# Table: density of states near the Fermi level and work function of films with (111) faces

Below are 11 films with (111) faces. Their density of states near the Fermi level and work function come from calculations with PBE, run in GPAW. A different method, PBEsol, was used to relax the structures first.

| crystal | crystal structure | film | DOS within 0.2 eV of the Fermi level (states/eV per atom) | work function (eV) |
|---|---|---|---|---|
| TaCo3(111) | Cu3Au type | 6.2 Å | 1.63 | 4.96 |
| Rh2P(111) | antifluorite | 9.5 Å | 0.44 | 4.55 |
| Au(111) | bcc | 8.4 Å | 0.33 | 4.61 |
| Cu(111) | fcc | 10.3 Å | 0.28 | 4.44 |
| Pt(111) | fcc | 20.5 Å | 1.84 | 5.64 |
| CoSi2(111) | fluorite | 9.2 Å | 0.69 | 5.14 |
| MgZr3(111) | Cu3Au type | 5.1 Å | 1.55 | 3.96 |
| Ni(111) | fcc | 4.0 Å | 1.82 | 5.07 |
| LaPd3(111) | Cu3Au type | 9.6 Å | 0.31 | 3.52 |
| Pd(111) | fcc | 9.0 Å | 2.18 | 5.23 |
| Mo(111) | bcc | 8.1 Å | 0.74 | 4.01 |

Sorting the rows by density of states near the Fermi level reveals a pattern. Crystals whose density of states near the Fermi level is higher tend to have a work function that is larger, though not in every case. MgZr3(111) and Au(111) go against this tendency. MgZr3(111) has the higher density of states near the Fermi level of the two (1.55 states/eV per atom and 0.33 states/eV per atom), but its work function of 3.96 eV is smaller than that of Au(111), which is 4.61 eV.